Listed below are the density of states near the Fermi level, distance to the site's neighbours and substitution energy of 12 point defects in crystals that contain nickel, each of them calculated at the r2SCAN level with the unnamed code.

<table>
<tr><th>crystal</th><th>crystal structure</th><th>defect</th><th>DOS within 0.4 eV of the Fermi level (states/eV per atom)</th><th>mean distance to neighbours (Å)</th><th>substitution energy (eV)</th></tr>
<tr><td>FeCoNi2B4</td><td>Pm</td><td>Al-doped, cell of 32 atoms</td><td>0.4</td><td>2.21</td><td>1.0</td></tr>
<tr><td>Ni2Si3</td><td>P6_3/mmc</td><td>Co-doped, cell of 30 atoms</td><td>0.3</td><td>2.32</td><td>0.1</td></tr>
<tr><td>HfNi2Si2</td><td>I4/mmm</td><td>Zn-doped, cell of 25 atoms</td><td>0.6</td><td>2.33</td><td>1.6</td></tr>
<tr><td>Ni3S4</td><td>Fd-3m</td><td>Mg-doped, cell of 28 atoms</td><td>0.6</td><td>2.36</td><td>-0.8</td></tr>
<tr><td>Ni4Si3Ge</td><td>R3</td><td>As-doped, cell of 32 atoms</td><td>0.4</td><td>2.49</td><td>0.6</td></tr>
<tr><td>NiIr2RuSi8</td><td>Cmmm</td><td>Zn-doped, cell of 24 atoms</td><td>0.3</td><td>2.51</td><td>2.6</td></tr>
<tr><td>Al3Ni2</td><td>P-3m1</td><td>Co-doped, cell of 45 atoms</td><td>0.3</td><td>2.51</td><td>0.5</td></tr>
<tr><td>NiPdSi</td><td>P-62m</td><td>Ga-doped, cell of 27 atoms</td><td>0.3</td><td>2.53</td><td>0.3</td></tr>
<tr><td>GaNi</td><td>CsCl type</td><td>Li-doped, cell of 32 atoms</td><td>0.4</td><td>2.53</td><td>0.2</td></tr>
<tr><td>NiTe</td><td>NiAs type</td><td>Ga-doped, +0.5% biaxial strain in the (0001) plane, cell of 32 atoms</td><td>0.6</td><td>2.74</td><td>0.8</td></tr>
<tr><td>TiNiSi2</td><td>Pmmm</td><td>In-doped, cell of 32 atoms</td><td>0.5</td><td>2.77</td><td>1.0</td></tr>
<tr><td>LiNi2P2</td><td>I4/mmm</td><td>Cd-doped, cell of 25 atoms</td><td>0.5</td><td>2.93</td><td>1.8</td></tr>
</table>

Within this set, Cd-doped LiNi2P2 has the largest distance to the site's neighbours, at 2.93 Å, whereas Al-doped FeCoNi2B4 has the smallest distance to the site's neighbours, at 2.21 Å. The substitution energy offers little guidance as to the distance to the site's neighbours here, since the two show no clear connection across the table.